Calculated values, PBEsol in VASP 6.6.1: substitution energy and distance to the site's neighbours for 12 point defects in crystals that contain indium, one row per crystal.

```
crystal      crystal structure                      defect  substitution energy (eV)  mean distance to neighbours (Å)
In                         bcc  Pb-doped, cell of 32 atoms                       0.1                            3.293
Al2In                CdI2 type  Cd-doped, cell of 27 atoms                       0.0                            3.060
GaIn2Te3                 P-3m1   S-doped, cell of 24 atoms                      -0.1                            2.910
InCuSe2                  I-42d  Sn-doped, cell of 32 atoms                       0.9                            2.717
Al2In2SbAs3                R3m  Si-doped, cell of 32 atoms                       0.4                            2.513
Ga2InP3                   P3m1  Ti-doped, cell of 24 atoms                       0.5                            2.414
InSnBrO3                  Pmmm  Bi-doped, cell of 24 atoms                       1.3                            2.338
AlGaIn2O6                P-6m2  Cd-doped, cell of 30 atoms                       3.0                            2.266
Sc3In2N5                  C2/m  Ti-doped, cell of 30 atoms                       1.4                            2.167
ScGa2InO6                   R3  Zn-doped, cell of 40 atoms                       2.3                            2.163
AlIn3O6                     R3  Ge-doped, cell of 40 atoms                       1.2                            1.992
Al2GaInO6                P-3m1  Ti-doped, cell of 40 atoms                       1.4                            1.926
```

Pb-doped In has the largest distance to the site's neighbours in the table (3.293 Å), and Ti-doped Al2GaInO6 has the smallest distance to the site's neighbours (1.926 Å). Crystals with a larger distance to the site's neighbours mostly have a lower substitution energy, though not in every case. One exception is Cd-doped AlGaIn2O6: its distance to the site's neighbours is larger than that of Ge-doped AlIn3O6 (2.266 Å against 1.992 Å), yet its substitution energy is higher (3.0 eV against 1.2 eV).

All defects are neutral, and the energies are for atoms exchanged with the pure elements.